## Minimum direct gaps of crystals of space group Cm

The values in the table are computed ones: the minimum direct gaps of 11 crystals of space group Cm, from HSE06@PBE runs in GPAW. The crystal structures were relaxed beforehand with PBEsol, a different method from the one used for these values. We list the mean atomic mass as well, but it is fixed by the formula and not computed in these runs.

```
crystal,mean atomic mass (u),minimum direct gap (eV)
Ge3PbSe4,92.6,0.54
GaIn3As2P2,78.2,0.87
Na3AgH4O4,20.4,3.02
AlB3PN3,16.6,1.87
ZnCdSi2O6,33.0,3.14
YAl2GaO6,30.9,5.13
Ga5InAs2P4,61.4,1.59
AlGaIn3As5,81.6,0.85
AlIn2BN4,40.4,1.80
YGa5N6,43.5,3.00
Al2Ga2GeO8,30.3,4.88
```

In the minimum direct gap column the two ends are YAl2GaO6 and Ge3PbSe4: YAl2GaO6 has the largest minimum direct gap with 5.13 eV, and Ge3PbSe4 the smallest minimum direct gap with 0.54 eV. The minimum direct gap and the mean atomic mass broadly run against each other here. Where the minimum direct gap is larger, the mean atomic mass is mostly lower.

An example that breaks the trend is ZnCdSi2O6, which has a larger minimum direct gap than AlB3PN3 (3.14 eV and 1.87 eV) but a mean atomic mass that is higher (33.0 u and 16.6 u). The mean minimum direct gap is 4.04 eV among the 4 crystals that contain oxygen and 1.50 eV among the rest.